### Band gap, maximum zone-centre phonon frequency without LO shift, minimum optical phonon frequency and mean nearest-neighbour distance across a set of crystals that contain cadmium

For this exercise we calculated the band gap, maximum zone-centre phonon frequency without LO shift, minimum optical phonon frequency and mean nearest-neighbour distance of 9 crystals that contain cadmium with r2SCAN, using VASP, and collected the results in the table.

| crystal | structure | band gap (eV) | max. phonon at Γ, no LO shift (cm⁻¹) | min. optical phonon at Γ (cm⁻¹) | mean nearest-neighbour distance (Å) |
|---|---|---|---|---|---|
| InCd3 | Cu3Au type | 0.00 | 117.9 | 56.4 | 3.1771 |
| KCdBi | P4/nmm | 0.00 | 129.8 | 26.7 | 3.2462 |
| GaCd3N | Pm-3m | 0.00 | 375.1 | -42.5 | 2.4875 |
| InCd2Ag | F-43m | 0.00 | 101.8 | 58.4 | 3.0355 |
| Cd2TeSe | R3m | 0.63 | 173.8 | 30.9 | 2.7044 |
| Cd4Te3Se | P3m1 | 0.82 | 182.8 | 24.2 | 2.7693 |
| CdSb2 | Pna2_1 | 0.89 | 182.5 | 30.8 | 2.8104 |
| KCdP | P4/nmm | 1.03 | 254.4 | 88.0 | 2.9436 |
| Cd2GeO4 | I-42d | 1.60 | 744.3 | 60.6 | 1.8962 |

In most cases, the crystal with the higher maximum zone-centre phonon frequency without LO shift has the smaller mean nearest-neighbour distance. KCdP and Cd2TeSe go against this. The maximum zone-centre phonon frequency without LO shift is higher for KCdP (254.4 cm⁻¹) than for Cd2TeSe (173.8 cm⁻¹), whereas the mean nearest-neighbour distance of KCdP, 2.9436 Å, is larger than that of Cd2TeSe, 2.7044 Å. Another case that goes against the trend involves KCdBi and InCd2Ag. Although the maximum zone-centre phonon frequency without LO shift of KCdBi (129.8 cm⁻¹) is higher than that of InCd2Ag (101.8 cm⁻¹), the mean nearest-neighbour distance of KCdBi (3.2462 Å) is larger than that of InCd2Ag (3.0355 Å). The mean nearest-neighbour distance ranges from 1.8962 Å for Cd2GeO4 to 3.2462 Å for KCdBi.

In the table of phonon frequencies, a negative value stands for an imaginary frequency. Whenever one appears, the structure is not stable in this form.